Here we look at 10 crystals of two elements. Their density and volume per atom, given in the table, come from calculations with vdW-DF3-opt2 carried out in Quantum ESPRESSO 7.5. The mean atomic mass in the table is not a result of the calculations but follows directly from the formula.

```
crystal	density (g/cm³)	mean atomic mass (u)	volume per atom (Å³)
W2N3 (P6_3/mmc)	12.18	81.9	11.174
CuPd (CsCl type)	10.63	85.0	13.273
GaCo (CsCl type)	9.21	64.3	11.595
CoGe2 (I4/mcm)	8.33	68.1	13.575
NbN (WC type)	8.21	53.5	10.818
NbAs (I4_1md)	8.00	83.9	17.412
CuO (rock salt)	7.10	39.8	9.297
NbO2 (Pbca)	6.41	41.6	10.788
ZrSe2 (CdI2 type)	5.51	83.1	25.020
Y4O (Pm-3m)	5.24	74.3	23.555
```

The volume per atom and the mean atomic mass tend to rise together: where the volume per atom is larger, the mean atomic mass is usually higher too. One exception is Y4O compared with CuPd. Its volume per atom of 23.555 Å³ exceeds the 13.273 Å³ of CuPd, while its mean atomic mass of 74.3 u is lower than the 85.0 u of CuPd.

A second exception appears when CoGe2 is compared with W2N3. CoGe2 has the larger volume per atom (13.575 Å³ against 11.174 Å³), yet its mean atomic mass of 68.1 u is lower than the 81.9 u found for W2N3. Of all the crystals in the table, ZrSe2 has the largest volume per atom, 25.020 Å³, and CuO the smallest, 9.297 Å³.